Crystals that contain niobium: elastic constant C12 and mean nearest-neighbour distance

Below are elastic constant C12 and mean nearest-neighbour distance of 8 crystals that contain niobium. We calculated them with tblite 0.8.0 at the GFN1-xTB level. The mean atomic mass follows directly from each formula. These results say nothing about whether each crystal can actually be made. Some are known only from calculations.

\begin{tabular}{lrrrr}
\hline
crystal & structure & C12 (GPa) & mean atomic mass (u) & mean nearest-neighbour distance (Å) \\
\hline
TaNb6 & I4/mmm & 88 & 105 & 2.89 \\
NbW3S8 & P-6m2 & 41 & 75 & 2.42 \\
NbW2MoS8 & P3m1 & 40 & 68 & 2.43 \\
NbW2MoS8 & P-6m2 & 40 & 68 & 2.43 \\
Nb5S4 & I4/m & 43 & 66 & 2.59 \\
NbWMo2S8 & P-6m2 & 40 & 60 & 2.44 \\
NbMoS4 & R3m & 41 & 53 & 2.45 \\
NbSi3Ge3C & R3m & 27 & 51 & 2.15 \\
\hline
\end{tabular}

On the whole, the mean nearest-neighbour distance is larger in crystals whose elastic constant C12 is higher. The tendency does not hold for NbW3S8 compared with NbWMo2S8. NbW3S8 has the higher elastic constant C12, 41 GPa against 40 GPa. Its mean nearest-neighbour distance of 2.42 Å is still smaller than the 2.44 Å of NbWMo2S8. TaNb6 has the highest elastic constant C12 here (88 GPa). NbSi3Ge3C has the lowest (27 GPa).